We calculate the formation energy and volume per atom of 17 crystals of space group C2/m with vdW-DF-cx, using SIESTA, and collect the results in the table below. The formula alone fixes the mean atomic mass, so this column does not come from the calculations.

| crystal | formation energy (eV/atom) | mean atomic mass (u) | volume per atom (Å³) |
|---|---|---|---|
| NbPt2Te6 | -0.21 | 138.7 | 26.337 |
| Hf3SnSe8 | -0.99 | 107.2 | 25.070 |
| Ge6Te3Se2S | -0.21 | 84.0 | 24.382 |
| HfSnS4 | -1.14 | 70.9 | 22.365 |
| Ta2Se3S2 | -0.83 | 94.7 | 21.820 |
| Na5In3O4 | -1.11 | 43.6 | 17.718 |
| Li5In3O4 | -1.24 | 36.9 | 15.197 |
| InBiO3 | -1.41 | 74.4 | 15.051 |
| NbNO | -2.03 | 41.0 | 13.561 |
| Al3Cu3Ir2 | -0.43 | 82.0 | 13.132 |
| Al3Ni2Cu3 | -0.28 | 48.6 | 12.235 |
| GeSiC2 | 0.49 | 31.2 | 12.217 |
| FeRuBi2O6 | -1.14 | 67.1 | 12.166 |
| GaInO3 | -1.74 | 46.5 | 11.846 |
| Sc5InN6 | -1.99 | 35.3 | 11.539 |
| AlFeBi2O6 | -1.77 | 59.7 | 11.062 |
| Li3Al2GaO6 | -2.65 | 20.0 | 8.592 |

The volume per atom ranges from 8.592 Å³ for Li3Al2GaO6 up to 26.337 Å³ for NbPt2Te6. In general, a higher mean atomic mass goes with a larger volume per atom in this table. Compare FeRuBi2O6 and Li5In3O4: the mean atomic mass is 67.1 u for FeRuBi2O6 and 36.9 u for Li5In3O4, while the volume per atom is 12.166 Å³ and 15.197 Å³. So FeRuBi2O6 has the higher mean atomic mass but a smaller volume per atom. Al3Cu3Ir2 likewise departs from the pattern when you set it beside Na5In3O4. Its mean atomic mass is higher (82.0 u versus 43.6 u), but its volume per atom is smaller, with 13.132 Å³ against 17.718 Å³.